Data on crystals of space group Fddd: density, volume per atom and lattice parameter b

The table below lists the density, volume per atom and lattice parameter b of 7 crystals of space group Fddd, calculated with PBEsol in CP2K.

| crystal | density (g/cm³) | volume per atom (Å³) | b (Å) |
|---|---|---|---|
| SnO2 | 3.538 | 23.577 | 11.521 |
| GeO2 | 3.419 | 16.938 | 10.294 |
| SiO2 | 2.392 | 13.901 | 9.515 |
| VSn2 | 7.752 | 20.589 | 9.502 |
| TaSi2 | 9.091 | 14.437 | 8.372 |
| TiSi2 | 4.152 | 13.870 | 8.193 |
| Al2Ru | 6.212 | 13.814 | 7.997 |

Where the lattice parameter b is larger, the volume per atom is in most cases larger too. This does not hold for GeO2 and VSn2. The lattice parameter b of GeO2 is larger (10.294 Å against 9.502 Å), while its volume per atom is smaller (16.938 Å³ against 20.589 Å³).

Replacing one element by the next heavier member of its group raises the volume per atom each time: SiO2 13.901 Å³, GeO2 16.938 Å³, SnO2 23.577 Å³. For volume per atom, the extremes are SnO2 with 23.577 Å³ and Al2Ru with 13.814 Å³. Averaged over the 3 crystals that contain silicon, the volume per atom is 14.069 Å³, compared with 18.730 Å³ for the rest.